Calculated values: volume per atom and minimum direct gap of crystals that contain chlorine

Listed below are the volume per atom and minimum direct gap of 16 crystals that contain chlorine. All values were calculated with r2SCAN+D4 in VASP.

```
crystal        structure  volume per atom (Å³)  minimum direct gap (eV)
LiCl           CsCl type                 17.20                      5.8
BeCl2          CdI2 type                 17.51                      6.9
LiCl              I4/mmm                 19.95                      6.7
LiCl         zinc blende                 20.16                      6.8
LiCl            wurtzite                 20.17                      6.7
NaCl           rock salt                 21.41                      6.1
BeCl2               Ibam                 22.04                      7.4
Au5PS4Cl2             Cm                 22.42                      1.7
Cu2ICl              P4mm                 22.43                      1.4
MgCl2               Pmma                 22.75                      5.2
NaInCl4             P3m1                 24.37                      0.8
Ag2ICl              P4mm                 25.87                      1.9
BiSCl               Pnma                 26.01                      2.3
Hg3Bi2S2Cl8         C2/m                 26.73                      3.5
HgCl              I4/mmm                 27.53                      3.4
TeCl2             rutile                 39.47                      1.1
```

As a tendency, a smaller minimum direct gap is found together with a larger volume per atom. One exception is BeCl2 (Ibam), whose volume per atom (22.04 Å³) is larger than that of LiCl (CsCl type) (17.20 Å³) while its minimum direct gap (7.4 eV) is larger than that of LiCl (CsCl type) (5.8 eV). BeCl2 (Ibam) has the largest minimum direct gap in the table (7.4 eV), and NaInCl4 has the smallest minimum direct gap (0.8 eV).